### Calculated work function, surface energy and mean nearest-neighbour distance of films with (001) faces that contain copper

For 9 films with (001) faces that contain copper, the work function, surface energy and mean nearest-neighbour distance given below were calculated with PBE in VASP 6.6.1.

| crystal | crystal structure | film | work function (eV) | surface energy (J/m²) | mean nearest-neighbour distance (Å) |
|---|---|---|---|---|---|
| ZnCuS4(001) | P2_1/c | 8.9 Å | 5.2 | 0.188 | 2.188 |
| CuS2(001) | Pa-3 | 5.8 Å | 5.3 | 0.190 | 2.167 |
| CuSe2(001) | Pnnm | 9.5 Å | 5.1 | 0.324 | 2.410 |
| Cu2Sb(001) | P4/nmm | 6.2 Å | 4.8 | 0.404 | 2.625 |
| Sr2CuO3(001) | Immm | 6.4 Å | 2.2 | 0.575 | 2.169 |
| CuAu4(001) | C2/m | 11.7 Å | 5.0 | 0.725 | 2.702 |
| Al2Cu(001) | C2/m | 4.5 Å | 4.3 | 0.779 | 2.645 |
| CuP2(001) | P2_1/c | 3.5 Å | 4.9 | 0.785 | 2.210 |
| Cu(001) | fcc | 3.6 Å | 4.7 | 1.444 | 2.503 |

The surface energy broadly decreases as the work function increases across the table. The trend does not hold for CuP2(001) relative to Sr2CuO3(001). The work function is larger for CuP2(001) (4.9 eV) than for Sr2CuO3(001) (2.2 eV), while the surface energy is higher for CuP2(001) (0.785 J/m²) than for Sr2CuO3(001) (0.575 J/m²). At the top of the surface energy scale stands Cu(001) with 1.444 J/m², at the bottom ZnCuS4(001) with 0.188 J/m².